The following table gives the volume per atom, formation energy and density of 9 crystals of space group Pm that contain carbon, as calculated with PBEsol in VASP 6.6.1.

| crystal | volume per atom (Å³) | formation energy (eV/atom) | density (g/cm³) |
|---|---|---|---|
| MnCrB7C | 7.066 | −0.1781 | 4.6 |
| Si5C7 | 9.305 | 0.4180 | 3.3 |
| Ta2RuCN2 | 11.227 | −0.3452 | 12.4 |
| Si8Ge3C5 | 13.338 | 0.3424 | 3.9 |
| ZrHf3SiCN2 | 13.430 | −1.1503 | 10.7 |
| Si5SnPbC5 | 14.408 | 0.2089 | 5.1 |
| TaSi5Ge3C3 | 14.529 | 0.2694 | 5.5 |
| Si3GeSnC3 | 15.029 | 0.4351 | 4.3 |
| Si6SnC | 18.803 | 0.1636 | 3.3 |

Among these crystals, MnCrB7C had the smallest volume per atom (7.066 Å³) and Si6SnC the largest (18.803 Å³). Ordering the crystals by formation energy did not bring their volume per atom into any evident pattern. Separating the 3 crystals that contain tin from the others gave a mean volume per atom of 16.080 Å³ for the former and 11.482 Å³ for the latter.

Whether all of these crystals could be prepared was not shown by the calculations, and several existed only in theory.